For each of 7 crystals of space group P6_3/mmc, the table lists the formation energy, density and volume per atom. These are computed values, obtained with rev-vdW-DF2 as implemented in VASP 6.6.1.

| crystal | formation energy (eV/atom) | density (g/cm³) | volume per atom (Å³) |
|---|---|---|---|
| GaInO2 | −1.587 | 6.945 | 12.943 |
| Ta2Al3Rh | −0.544 | 9.891 | 15.270 |
| Ta2Al3Ni | −0.465 | 9.469 | 14.659 |
| CuS | −0.299 | 4.684 | 16.948 |
| RuS2 | −0.272 | 5.184 | 17.638 |
| CuSe | −0.109 | 5.862 | 20.184 |
| GeS2 | −0.023 | 4.081 | 18.550 |

Of the crystals in the table, CuSe has the largest volume per atom (20.184 Å³) and GaInO2 the smallest (12.943 Å³). In most cases, the crystals with a larger volume per atom are also those with a higher formation energy. One exception is Ta2Al3Rh. Its volume per atom is larger than that of Ta2Al3Ni (15.270 Å³ against 14.659 Å³), and still its formation energy, at −0.544 eV/atom, is lower than that of Ta2Al3Ni, at −0.465 eV/atom.